The table lists 16 point defects in crystals that contain zirconium with their distance to the site's neighbours, maximum gap near the Fermi level and change in volume per atom. We calculate all values with PBE in Quantum ESPRESSO.

```
crystal,crystal structure,defect,mean distance to neighbours (Å),max. gap near the Fermi level (eV),change in volume (%)
ZrSi5C6,R3,16.7% N,2.04,1.130,-0.33
MgZrN2,R-3m,"Al-doped, cell of 28 atoms",2.18,0.959,-1.92
ZrHfO4,Cmmm,"Si-doped, cell of 24 atoms",1.88,3.080,-4.79
ZrTi3O8,C222,"Hf-doped, cell of 36 atoms",2.08,2.481,1.88
SrZrO3,Imma,"Bi-doped, cell of 30 atoms",2.23,2.046,2.26
Zr3HfO8,Pmm2,"Bi-doped, cell of 24 atoms",2.22,3.099,3.31
Ba2ZrTiO6,Fm-3m,16.7% N,2.13,1.200,2.09
SrZrNb2O8,C2,12.5% As,2.41,1.006,16.10
ZrTiPb2O6,P4mm,8.33% Cl,2.56,2.653,11.70
Zr3N4,Fd-3m,4.17% Al,2.01,0.729,-0.92
ZrHfGe2O8,I-4,"Al-doped, cell of 24 atoms",1.82,3.904,-0.17
ZrSiO4,I4_1/a,"Ta-doped, cell of 24 atoms",2.19,3.420,-1.27
Zr2TiGeO8,Pmmm,16.7% La,2.33,1.749,3.14
ZrO2,Ccce,"12.5% Y, +1.5% biaxial strain in the (110) plane",2.28,4.125,1.14
ZrTiO4,I-4m2,11.1% Pd,2.04,1.366,0.44
Zr2HfTiO8,I-42m,"V-doped, cell of 48 atoms",1.83,2.266,-0.03
```

- The table shows a trend. The distance to the site's neighbours is usually larger in crystals whose change in volume per atom is larger.
- An exception is V-doped Zr2HfTiO8 against Al-doped MgZrN2. Its change in volume per atom is larger (-0.03 % against -1.92 %), yet its distance to the site's neighbours is smaller (1.83 Å against 2.18 Å).
- At the top of the change in volume per atom scale stands SrZrNb2O8 with 12.5% As, with 16.10 %. At the bottom stands Si-doped ZrHfO4, with -4.79 %.